The Young's modulus, transverse speed of sound and elastic constant C12 shown below were computed for 14 crystals that contain nitrogen using LDA in VASP.

```
crystal,Young's modulus (GPa),transverse speed of sound (km/s),C12 (GPa)
AlN (rock salt),557.8,7.6,173.35
Al4PN3 (P-43m),218.0,5.3,126.84
ZrTiN2 (P4/mmm),444.3,5.2,222.13
YScAlN3 (P3m1),326.1,5.1,138.61
GaAlN2 (P3m1),295.7,4.9,141.66
AlGa2N3 (P3m1),290.5,4.6,127.72
Al2PN (P-4m2),158.1,4.6,83.09
TaNbN2 (P-6m2),607.5,4.6,234.69
ZnSiN2 (R3m),254.2,4.5,130.45
NbN (rock salt),377.0,4.1,150.83
RhRu3N (Pm-3m),426.2,3.8,191.49
Ga2InN3 (P3m1),215.5,3.5,111.73
AlBSbN (R3m),154.5,3.4,66.79
Al3RhN (Pm-3m),154.5,3.2,164.54
```

In most cases, a crystal with a higher elastic constant C12 than another also has a higher Young's modulus. Not every pair follows this pattern. Although Al3RhN has a higher elastic constant C12 than AlGa2N3, 164.54 GPa versus 127.72 GPa, its Young's modulus of 154.5 GPa is lower than that of AlGa2N3, which is 290.5 GPa.